## Table of ionisation energy, mean nearest-neighbour distance and surface energy: films that contain sulfur

This table covers 10 films that contain sulfur. Their ionisation energy, mean nearest-neighbour distance and surface energy come from PBEsol calculations run in the unnamed code.

| crystal | crystal structure | film | ionisation energy (eV) | mean nearest-neighbour distance (Å) | surface energy (J/m²) |
|---|---|---|---|---|---|
| WPbS4(001) | I4_1/a | 15.5 Å | 6.05 | 2.310 | 0.1 |
| ZnCdSeS(11-20) | R3m | 8.0 Å | 5.85 | 2.376 | 0.3 |
| SrS3(010) | Aea2 | 12.1 Å | 4.88 | 2.297 | 0.3 |
| InCdSbS(11-20) | R3m | 4.4 Å | 5.33 | 2.551 | 0.3 |
| Zn5Se2S3(100) | C2 | 17.3 Å | 5.73 | 2.302 | 0.9 |
| Sc2TeS2(010) | Immm | 12.6 Å | 5.30 | 2.561 | 0.4 |
| Mg2ZnSe2S(100) | Cmc2_1 | 12.3 Å | 6.10 | 2.417 | 0.5 |
| SiS2(110) | I-42d | 13.6 Å | 6.74 | 2.100 | 0.7 |
| CuSiAsS(11-20) | R3m | 9.4 Å | 5.11 | 2.212 | 0.6 |
| GaAg2BS4(100) | I-4 | 13.7 Å | 5.71 | 2.110 | 0.7 |

SiS2(110) has the highest ionisation energy, 6.74 eV, while SrS3(010) has the lowest, 4.88 eV. In this table, the surface energy and the ionisation energy show no clear relation.